This report covers 14 germanium vacancies. For each of them I calculated the density of states near the Fermi level and defect formation energy with PBEsol in Quantum ESPRESSO 7.5, and the table gives the values.

```
crystal      crystal structure                                                           defect  DOS within 0.4 eV of the Fermi level (states/eV per atom)  defect formation energy (eV)
Si2GeC                      Pm                       Ge vacancy (site 3 of 3), cell of 23 atoms                                                       0.17                           1.2
Si3Ge3C2                   R3m                       Ge vacancy (next to 1 C), cell of 31 atoms                                                       0.17                          −0.6
Si3Ge3SnC                 P3m1                       Ge vacancy (site 2 of 3), cell of 31 atoms                                                       0.18                           2.7
Si4Ge5Sn                   R3m                       Ge vacancy (site 2 of 5), cell of 29 atoms                                                       0.21                           2.5
SiGe2Sn                    R3m             Ge vacancy (next to 1 Si and 3 Sn), cell of 27 atoms                                                       0.22                           1.2
Ge7C                     P-43m                      Ge vacancy (next to 4 Ge), cell of 31 atoms                                                       0.28                           1.3
WSiGe                     I4mm                                     Ge vacancy, cell of 26 atoms                                                       0.34                           2.1
W2Mo2Si5Ge3                 Pm  Ge vacancy (next to 2 Ge, 1 Mo, 3 Si and 4 W), cell of 23 atoms                                                       0.39                           2.2
NiPdGe                  P4/nmm                                     Ge vacancy, cell of 23 atoms                                                       0.41                           2.7
Pt2Ge                    P-62m                       Ge vacancy (site 1 of 2), cell of 26 atoms                                                       0.41                           1.6
Hf2Ge                   I4/mcm                                     Ge vacancy, cell of 23 atoms                                                       0.54                           1.3
Ti2SiGe                  P-6m2                                     Ge vacancy, cell of 35 atoms                                                       0.68                           2.8
Ti3Co3SiGe2                P-6             Ge vacancy (next to 3 Co and 6 Ti), cell of 26 atoms                                                       0.70                           3.2
Cr6CdGe                   Pm-3                                     Ge vacancy, cell of 31 atoms                                                       0.77                           3.5
```

I see a general tendency for a higher defect formation energy to go with a higher density of states near the Fermi level. The trend fails for the Ge vacancy in Si3Ge3SnC and the Ge vacancy in Hf2Ge. The Ge vacancy in Si3Ge3SnC leads in defect formation energy, 2.7 eV to 1.3 eV, and yet its density of states near the Fermi level of 0.18 states/eV per atom is lower than the 0.54 states/eV per atom of the Ge vacancy in Hf2Ge. Averaged over the 4 crystals that contain carbon, the density of states near the Fermi level is 0.20 states/eV per atom. For the rest it is 0.47 states/eV per atom.

I treat the defects as neutral, with energies for atoms exchanged with the pure elements.